Films with (110) faces compared by density of states near the Fermi level and work function

For 15 films with (110) faces, density of states near the Fermi level and work function were calculated with LDA, using SIESTA 5.4.2. The results are collected below. The geometries come from a prior relaxation with r2SCAN.

| crystal | crystal structure | film | DOS within 0.2 eV of the Fermi level (states/eV per atom) | work function (eV) |
|---|---|---|---|---|
| Y4HfN5(110) | I4/m | 10.7 Å | 0.2 | 1.3 |
| VWGe4(110) | C2/m | 6.1 Å | 0.5 | 4.8 |
| ZrAg5(110) | P4/mmm | 8.3 Å | 0.6 | 4.1 |
| Ti4CO(110) | I4_1md | 7.4 Å | 1.3 | 2.7 |
| Si3C(110) | Imm2 | 9.7 Å | 0.2 | 4.6 |
| RuMoSi(110) | half-Heusler | 10.2 Å | 0.7 | 4.5 |
| NiH(110) | rock salt | 9.1 Å | 0.6 | 4.3 |
| AlNiCu(110) | I4mm | 6.2 Å | 0.4 | 4.9 |
| Nb8Au(110) | I4/mmm | 13.7 Å | 1.2 | 4.3 |
| NbAlRu2(110) | P4/mmm | 8.7 Å | 0.6 | 4.6 |
| Li2GaAu(110) | F-43m | 10.9 Å | 0.4 | 3.8 |
| TiNbAl2Ru(110) | I4mm | 4.3 Å | 0.6 | 4.1 |
| Mg2TaPt3(110) | P4/mmm | 8.1 Å | 0.6 | 4.4 |
| NiPdSi2(110) | Pmm2 | 9.1 Å | 0.3 | 4.9 |
| IrO2(110) | I4_1/amd | 4.1 Å | 0.9 | 5.4 |

Compared crystal by crystal, work function and density of states near the Fermi level follow no recognizable pattern. IrO2(110) has the largest work function in the table (5.4 eV), and Y4HfN5(110) has the smallest work function (1.3 eV).